Maximum atomic spin moment, change in volume per atom, gap between filled and empty levels and distance to the site's neighbours of point defects in crystals that contain bismuth

For this part of the report, 6 point defects in crystals that contain bismuth were calculated with r2SCAN in VASP, and their maximum atomic spin moment, change in volume per atom, gap between filled and empty levels and distance to the site's neighbours are given in the table.

```
crystal    crystal structure                      defect  max. spin moment of an atom (μB)  change in volume (%)  gap between filled and empty levels (eV)  mean distance to neighbours (Å)
Bi2SeO2               I4/mmm  Gd-doped, cell of 25 atoms                             6.760                 -0.31                                       1.2                            2.328
SrBiClO2                Cmcm                      25% Se                             0.338                  2.60                                       0.6                            3.633
BiSbO4                  Cmmm  Cl-doped, cell of 24 atoms                             0.252                  2.73                                       0.3                            2.511
BiFeO3                   R3c   P-doped, cell of 30 atoms                             3.966                  4.97                                       0.0                            2.259
SrBi2O6                P-31m  Ge-doped, cell of 27 atoms                             0.141                 -3.40                                       0.0                            1.907
LaFe2BiO6                 R3  Ni-doped, cell of 30 atoms                             3.956                 -1.03                                       0.0                            2.023
```

When the crystals were compared, those with a larger distance to the site's neighbours mostly also had a larger gap between filled and empty levels. This did not hold for SrBiClO2 with 25% Se and Gd-doped Bi2SeO2. The distance to the site's neighbours of SrBiClO2 with 25% Se was larger, 3.633 Å against 2.328 Å, yet its gap between filled and empty levels was smaller, 0.6 eV against 1.2 eV.